This table collects calculated electron affinity, ionisation energy and minimum direct gap for 10 films with (11-20) faces. All values come from PBEsol calculations carried out in SIESTA 5.4.2. The calculations start from structures relaxed beforehand with LDA.

| crystal | crystal structure | film | electron affinity (eV) | ionisation energy (eV) | minimum direct gap (eV) |
|---|---|---|---|---|---|
| LiNbO3(11-20) | R3c | 10.1 Å | 3.836 | 6.888 | 3.052 |
| CdHgTeSe(11-20) | P3m1 | 6.6 Å | 3.767 | 5.410 | 1.643 |
| GaInN2(11-20) | – | 8 Å, In at the surface | 4.404 | 5.271 | 0.867 |
| GaAuTe2(11-20) | P3m1 | 4.4 Å | 3.743 | 5.218 | 1.874 |
| In3AsP2(11-20) | P3m1 | 8.3 Å | 3.827 | 5.068 | 1.347 |
| GaInSbAs(11-20) | P3m1 | 6.4 Å | 4.490 | 4.849 | 0.813 |
| Sc2Ga5In3N10(11-20) | – | 8 Å, Sc at the surface | 2.543 | 4.110 | 1.567 |
| Y2Ga5In3N10(11-20) | – | 8 Å, Y at the surface | 2.101 | 3.477 | 1.376 |
| Y2ScInN4(11-20) | R-3m | 6.7 Å | 2.250 | 3.312 | 1.102 |
| BaCa2Sb2(11-20) | P-3m1 | 5.1 Å | 1.555 | 3.298 | 1.852 |

Of the crystals listed, GaInSbAs(11-20) has the largest electron affinity, at 4.490 eV, and BaCa2Sb2(11-20) the smallest, at 1.555 eV. As a rule, though not without exceptions, the crystals whose electron affinity is larger also have the higher ionisation energy. The tendency does not hold for GaInSbAs(11-20) and CdHgTeSe(11-20). With an electron affinity of 4.490 eV, GaInSbAs(11-20) exceeds CdHgTeSe(11-20) (3.767 eV), while its ionisation energy of 4.849 eV is lower than the 5.410 eV of CdHgTeSe(11-20). Close agreement in electron affinity between LiNbO3(11-20) and In3AsP2(11-20) (3.836 eV against 3.827 eV) is not matched in ionisation energy, where the values are 6.888 eV and 5.068 eV.